Debye temperatures of crystals that contain indium

For 12 crystals that contain indium, we worked out the Debye temperatures. The method was optB88-vdW, and the program was CP2K. The table shows the values. The mean atomic mass is not a calculated result. It follows from the formula. Some of these crystals exist only on paper. The calculations do not show whether all of them can be made.

| crystal | structure | elastic Debye temperature (K) | mean atomic mass (u) |
|---|---|---|---|
| InCuTe2 | I-42d | 185.4 | 108.4 |
| YIn3 | Cu3Au type | 207.0 | 108.3 |
| In2SbAs | R3m | 199.2 | 106.6 |
| AlGaInSb3 | P3m1 | 228.4 | 96.1 |
| AlIn2Sb2As | I-4m2 | 224.1 | 95.8 |
| InBSb2 | R3m | 218.1 | 92.3 |
| AlInSbAs | P3m1 | 247.7 | 84.6 |
| LiInSe2 | P-4m2 | 204.7 | 69.9 |
| InN | rock salt | 480.4 | 64.4 |
| AlInAsP | P3m1 | 322.7 | 61.9 |
| LiInSi | half-Heusler | 373.9 | 49.9 |
| InAlN2 | P3m1 | 528.3 | 42.5 |

The Debye temperature is highest for InAlN2, at 528.3 K. It is lowest for InCuTe2, at 185.4 K. The mean atomic mass and the Debye temperature tend to move in opposite directions. A crystal with a higher mean atomic mass usually has a lower Debye temperature. The trend does not hold for AlGaInSb3 and LiInSe2. AlGaInSb3 has a mean atomic mass of 96.1 u and LiInSe2 one of 69.9 u. Still, the Debye temperature of AlGaInSb3 is higher: 228.4 K against 204.7 K. The mean Debye temperature is 223.5 K for the 5 crystals that contain antimony. It is 328.9 K for the other crystals.